## Calculated minimum direct gap and mean nearest-neighbour distance of crystals of four elements

Listed are 13 crystals of four elements and their minimum direct gap and mean nearest-neighbour distance. The calculations used HSE06 and were carried out in the unnamed code. No calculation lies behind the mean atomic mass. It follows directly from the formula.

| crystal | mean atomic mass (u) | minimum direct gap (eV) | mean nearest-neighbour distance (Å) |
|---|---|---|---|
| AlIn5As3P3 (P3m1) | 77 | 1.09 | 2.544 |
| Cu2B2Te3S (C2) | 70 | 1.63 | 2.164 |
| Y3Sc2InN6 (C2/m) | 46 | 1.70 | 2.289 |
| GaInCdTe4 (I-4) | 115 | 1.80 | 2.696 |
| AlGa3As3P (Pmm2) | 61 | 1.81 | 2.430 |
| ZrZnCu2Se4 (I-4) | 75 | 2.21 | 2.471 |
| CdCu2SiS4 (Pmn2_1) | 49 | 2.34 | 2.235 |
| LiIn2AgS4 (I-4) | 59 | 2.41 | 2.476 |
| Ca2AlAgTe4 (I-42m) | 91 | 2.65 | 2.769 |
| Sc2Ga2InN5 (C2/m) | 41 | 3.31 | 2.150 |
| Ba2TaAsO6 (Fm-3m) | 63 | 3.36 | 2.192 |
| LuScV2O8 (I-4m2) | 37 | 4.40 | 1.778 |
| Ba2YTaO6 (C2/m) | 64 | 5.12 | 2.174 |

Ca2AlAgTe4 has the largest mean nearest-neighbour distance in the table, 2.769 Å. The smallest mean nearest-neighbour distance belongs to LuScV2O8, at 1.778 Å. Crystals with a larger mean nearest-neighbour distance tend to have a higher mean atomic mass as well. Compare Y3Sc2InN6 with Cu2B2Te3S. With 2.289 Å against 2.164 Å, Y3Sc2InN6 has the larger mean nearest-neighbour distance. Its mean atomic mass, however, is lower, at 46 u against 70 u.

Whether all of these crystals can be made is not answered by such calculations. Some exist only on paper.